With MACE-MPA-0 in MACE, the density and formation energy were calculated for 15 crystals of three elements. The results are listed in the table. No calculation gives the mean atomic mass. It is read from the formula.

| crystal | mean atomic mass (u) | density (g/cm³) | formation energy (eV/atom) |
|---|---|---|---|
| ScBN2 (P3m1) | 20.95 | 3.486 | −0.811 |
| MgCuO2 (Pm) | 29.96 | 3.965 | −1.603 |
| SnSiO4 (Pmma) | 35.13 | 2.575 | −2.113 |
| TiRuO4 (Cmmm) | 35.49 | 5.388 | −2.066 |
| Zn5BeO6 (P31m) | 35.99 | 5.264 | −1.761 |
| Si3SnS8 (Pmmm) | 38.29 | 3.183 | −0.194 |
| YNbO4 (I-4m2) | 40.97 | 4.433 | −3.167 |
| Li6NiPb2 (P-62m) | 57.19 | 5.073 | −0.107 |
| GaIn3N4 (R3m) | 58.78 | 6.482 | −0.041 |
| YAlGe (Cmcm) | 62.84 | 5.117 | −0.670 |
| NdMn6Ge6 (P6/mmm) | 69.97 | 7.716 | −0.312 |
| NbRuSi (half-Heusler) | 74.02 | 6.930 | −0.423 |
| La2PtO4 (I4/mmm) | 76.70 | 8.220 | −2.691 |
| CoPdGe2 (Pmm2) | 77.65 | 8.931 | −0.172 |
| ZrHfN (Cmmm) | 94.57 | 9.880 | −1.274 |

Of all entries, the density of ZrHfN is highest (9.880 g/cm³). That of SnSiO4 is lowest (2.575 g/cm³). On the whole, the mean atomic mass is higher in crystals whose density is higher. The trend is not without exceptions. Against this tendency, the mean atomic mass of TiRuO4 (35.49 u) is lower than that of YNbO4 (40.97 u), although TiRuO4 has a higher density (5.388 g/cm³ against 4.433 g/cm³). Heavier atoms are found in YNbO4 than in TiRuO4. Even so, YNbO4 is less dense. Density is the mean atomic mass divided by the volume per atom, and the volume per atom of YNbO4 is 15.347 Å³, against 10.937 Å³ for TiRuO4. The larger volume is the reason. The same kind of deviation is also seen when ScBN2 is compared with SnSiO4. A higher density is computed for ScBN2 (3.486 g/cm³ against 2.575 g/cm³). Even so, a lower mean atomic mass is computed for ScBN2 (20.95 u) than for SnSiO4 (35.13 u). SnSiO4 is less dense than ScBN2, although its atoms are heavier. This is explained by the room they take up. The volume per atom is 22.654 Å³ for SnSiO4, against 9.976 Å³ for ScBN2. Since density is mean atomic mass divided by volume per atom, the larger volume accounts for the difference. Averaged over the 3 crystals that contain silicon, the density is 4.229 g/cm³. Averaged over the others, it is 6.163 g/cm³.